# Calculated mean nearest-neighbour distance and minimum direct gap of crystals that contain antimony

The table collects calculated mean nearest-neighbour distance and minimum direct gap for 7 crystals that contain antimony. The method was vdW-DF-cx, and the program SIESTA 5.4.2. The mean atomic mass needs no calculation of this kind, since it follows from the formula alone.

```
crystal                mean nearest-neighbour distance (Å)  mean atomic mass (u)  minimum direct gap (eV)
Na3Sb (P6_3/mmc)                                      3.14                    48                      0.4
Sb2Te2Se (R3m)                                        2.99                   116                      0.2
BiSbS3 (R3m)                                          2.77                    85                      0.3
ScPdSb (half-Heusler)                                 2.74                    91                      1.1
AgSbCl4 (C2/m)                                        2.70                    62                      1.5
Al4SbAs2P (R3m)                                       2.47                    51                      0.8
PbSb2O6 (P-31m)                                       2.11                    61                      2.2
```

The largest minimum direct gap in the table belongs to PbSb2O6, at 2.2 eV, and the smallest to Sb2Te2Se, at 0.2 eV. There is a tendency for mean nearest-neighbour distance and minimum direct gap to run in opposite directions: a larger mean nearest-neighbour distance generally comes with a smaller minimum direct gap. Not every pair fits, however. For Na3Sb and Sb2Te2Se the mean nearest-neighbour distance is 3.14 Å and 2.99 Å, and the minimum direct gap is 0.4 eV and 0.2 eV, so the larger mean nearest-neighbour distance here goes with the larger minimum direct gap.